### Calculated electron affinity, minimum direct gap and ionisation energy for sheets that contain magnesium

The following table gives calculated electron affinity, minimum direct gap and ionisation energy for 6 sheets that contain magnesium. The calculations used PBEsol+D3(BJ) and were carried out with GPAW 26.7.0. Prior to these calculations, all structures had been relaxed using PBE+D3(BJ).

| crystal | form | electron affinity (eV) | minimum direct gap (eV) | ionisation energy (eV) |
|---|---|---|---|---|
| Mg2BrCl3 | single layer | 2.379 | 5.78 | 8.162 |
| MgZnCl4 | 3 layers | 3.657 | 4.29 | 7.903 |
| MgCdCl4 | 2 layers | 3.926 | 3.95 | 7.878 |
| MgZnBr4 | 2 layers | 3.733 | 3.46 | 7.119 |
| MgGeBr6 | single layer | 5.442 | 1.50 | 6.932 |
| MgHgI4 | 2 layers | 4.397 | 1.77 | 6.161 |

As a tendency, the minimum direct gap is larger for crystals whose ionisation energy is higher. One case that departs from this is MgGeBr6, whose ionisation energy of 6.932 eV exceeds the 6.161 eV of MgHgI4, while its minimum direct gap of 1.50 eV is smaller than the 1.77 eV of MgHgI4.

Of the crystals listed, Mg2BrCl3 has the highest ionisation energy (8.162 eV) and MgHgI4 the lowest (6.161 eV). Of the crystals listed, 3 contain chlorine. Their mean ionisation energy is 7.981 eV, against 6.737 eV for the remainder.